Results for crystals that contain indium: densities of states near the Fermi level

This table collects calculated densities of states near the Fermi level for 10 crystals that contain indium, obtained with PBEsol in GPAW. A prior relaxation with PBE provided the crystal structures for these calculations. The mean atomic mass requires no calculation beyond the formula itself.

| crystal | mean atomic mass (u) | DOS within 0.2 eV of the Fermi level (states/eV per atom) |
|---|---|---|
| InBSbN (R3m) | 65.35 | 0.139 |
| GaInGeS4 (I-4m2) | 55.06 | 0.202 |
| AlIn2BiP2 (P3m1) | 87.92 | 0.208 |
| In2Cu2AgAu (P-6m2) | 110.26 | 0.233 |
| InNi2Sn (Heusler) | 87.73 | 0.342 |
| Li3In (Fm-3m) | 33.91 | 0.392 |
| ZnIn2 (I4/mcm) | 98.34 | 0.398 |
| In2Ag (I4/mcm) | 112.50 | 0.425 |
| Zr2InCo2 (P4/mbm) | 83.03 | 0.930 |
| Nb6AlIn (Pm-3) | 87.40 | 1.504 |

The density of states near the Fermi level ranges from 0.139 states/eV per atom for InBSbN to 1.504 states/eV per atom for Nb6AlIn. Sorting by density of states near the Fermi level gives no clear order in mean atomic mass. The mean atomic mass of Li3In is 33.91 u and that of ZnIn2 is 98.34 u, although their density of states near the Fermi level is nearly the same: 0.392 states/eV per atom against 0.398 states/eV per atom.